The table below lists the band gap, density and mean nearest-neighbour distance of 9 crystals that contain yttrium, calculated with LDA in CP2K 2026.2. The mean atomic mass is not a result of the calculations. It follows directly from the chemical formula.

```
crystal	structure	band gap (eV)	mean atomic mass (u)	density (g/cm³)	mean nearest-neighbour distance (Å)
YAl4N5	I4/m	2.30	26.69	4.671	1.961
YBiTeSe	R3m	0.00	126.11	7.266	2.947
YSc2Al2N5	R-3m	0.24	30.28	4.853	2.152
YBi2ClO4	P4/mmm	1.18	75.79	7.864	2.372
YGaCu2S4	I-4	1.40	51.75	4.354	2.310
YAl2Ga2InSb6	Cm	0.36	93.97	5.094	2.665
YCo2Ge2	I4/mmm	0.00	70.41	7.917	2.425
YCo5	P6/mmm	0.00	63.93	8.300	2.441
Y2Sc5InN8	Cmmm	0.31	39.34	5.490	2.246
```

If the crystals are compared in pairs, the one with the larger band gap usually has the lower density. YBi2ClO4 and YSc2Al2N5 go against this tendency. The band gap is larger for YBi2ClO4 (1.18 eV) than for YSc2Al2N5 (0.24 eV), whereas the density of YBi2ClO4, 7.864 g/cm³, is higher than that of YSc2Al2N5, 4.853 g/cm³.